## Calculated volume per atom and density for crystals of space group Cc

The values below were calculated, not measured. They cover volume per atom and density for 10 crystals of space group Cc and were obtained with SevenNet-0 in SevenNet 0.13.0. Unlike the other columns, the mean atomic mass followed directly from the formula.

| crystal | volume per atom (Å³) | mean atomic mass (u) | density (g/cm³) |
|---|---|---|---|
| GaCuSeS | 20.764 | 61.1 | 4.884 |
| Si3Ge3N8 | 11.661 | 29.6 | 4.213 |
| AgHgAsS3 | 23.992 | 79.9 | 5.532 |
| Ga2Se3 | 26.020 | 75.3 | 4.804 |
| Cu2SnS3 | 20.446 | 57.0 | 4.629 |
| BaSrIn2O5 | 16.933 | 59.4 | 5.825 |
| InP3O9 | 13.911 | 27.1 | 3.230 |
| GaIn2Sb3 | 34.332 | 110.8 | 5.358 |
| Hf3Ge3N8 | 14.683 | 61.8 | 6.991 |
| AlGa2P3 | 20.882 | 43.2 | 3.437 |

A tendency showed between density and mean atomic mass: the two mostly rose together. BaSrIn2O5 and Ga2Se3 did not fit the tendency. BaSrIn2O5 had the higher density, 5.825 g/cm³ against 4.804 g/cm³, and still the lower mean atomic mass, 59.4 u against 75.3 u. Although the atoms of Ga2Se3 were heavier on average than those of BaSrIn2O5, Ga2Se3 was the less dense of the two, because its atoms took up more room (26.020 Å³ per atom against 16.933 Å³). Since density is the mean atomic mass divided by the volume per atom, this accounts for the difference. At the top of the range in density stood Hf3Ge3N8 with 6.991 g/cm³, and at the bottom InP3O9 with 3.230 g/cm³.